# Calculated elastic constant C44 and Young's modulus of crystals that contain lithium

Calculated values of elastic constant C44 and Young's modulus for 12 crystals that contain lithium follow. Method: MACE-MPA-0. Program: MACE.

| crystal | structure | C44 (GPa) | Young's modulus (GPa) |
|---|---|---|---|
| Li2TaAsO6 | R3 | 127.5 | 264 |
| Li2ZrN2 | P-3m1 | 99.6 | 262 |
| Li2TaNbO6 | R-3 | 105.4 | 234 |
| LiAlPb2O6 | P-31m | 50.6 | 159 |
| Li2ZrSiO5 | P4/nmm | 62.7 | 159 |
| RbLi6BiO6 | R-3m | 51.1 | 132 |
| LiNdSO | P4/nmm | 33.8 | 109 |
| LiMg2In2Pd3 | P-4m2 | 54.2 | 83 |
| Li4In2CoAu | R3m | 22.7 | 67 |
| Li6ZnCl8 | Fm-3m | 21.2 | 44 |
| LiAlTe2 | R3m | 10.4 | 31 |
| NaLi3 | Fm-3m | 9.4 | 12 |

The elastic constant C44 is highest for Li2TaAsO6 and lowest for NaLi3, at 127.5 GPa and 9.4 GPa. As a rule, the elastic constant C44 is higher where the Young's modulus is higher. LiAlPb2O6 and LiMg2In2Pd3 run against the tendency. LiAlPb2O6 has the higher Young's modulus, 159 GPa against 83 GPa, yet the lower elastic constant C44, 50.6 GPa against 54.2 GPa.